Crystals of space group Pm that contain germanium: lattice parameter c, density of states near the Fermi level and lattice parameter b

We consider here 20 crystals of space group Pm that contain germanium, whose lattice parameter c, density of states near the Fermi level and lattice parameter b were computed with PBEsol in CP2K 2026.2 and are listed in the table that follows.

```
crystal      c (Å)  DOS within 0.2 eV of the Fermi level (states/eV per atom)  b (Å)
Ti2Ni2Si3Ge   6.50                                                      0.574   2.86
Zr2Ni2Si3Ge   6.81                                                      0.555   2.95
Hf2Ni2Si3Ge   6.69                                                      0.497   2.97
Ir4Si3Ge      6.24                                                      0.494   3.36
Co3PtSi2Ge2   6.00                                                      0.466   3.30
Ni3PtSiGe3    5.87                                                      0.327   3.51
CoPd3Si2Ge2   6.10                                                      0.299   3.45
Ni3PdSi3Ge    5.77                                                      0.289   3.41
Ni3PtSi3Ge    5.74                                                      0.282   3.46
CoPt3Si3Ge    5.97                                                      0.281   3.56
Ni3IrSi3Ge    5.79                                                      0.278   3.41
Ni4Si3Ge      5.59                                                      0.274   3.38
PdPt3Si2Ge2   6.04                                                      0.250   3.63
Pt4SiGe3      6.07                                                      0.247   3.71
PdPt3Si3Ge    6.00                                                      0.246   3.63
Pd2Pt2Si3Ge   6.04                                                      0.245   3.58
Pt4Si3Ge      5.97                                                      0.233   3.65
Pt2Ir2SiGe3   6.21                                                      0.163   3.68
PtIrSiGe      6.11                                                      0.154   3.63
Ca2ZnGe3H2    7.16                                                      0.038   4.15
```

At 0.574 states/eV per atom, the density of states near the Fermi level of Ti2Ni2Si3Ge is the highest in the table, whereas that of Ca2ZnGe3H2, at 0.038 states/eV per atom, is the lowest. There is a general tendency for the density of states near the Fermi level to be lower in those crystals whose lattice parameter b is larger. The tendency does not hold for Ni3PtSiGe3 and Ni4Si3Ge. Although the lattice parameter b of Ni3PtSiGe3 is larger (3.51 Å as against 3.38 Å), its density of states near the Fermi level of 0.327 states/eV per atom is higher than the 0.274 states/eV per atom of Ni4Si3Ge. A mean density of states near the Fermi level of 0.385 states/eV per atom is found for the 8 crystals that contain nickel, and one of 0.260 states/eV per atom for the remaining crystals.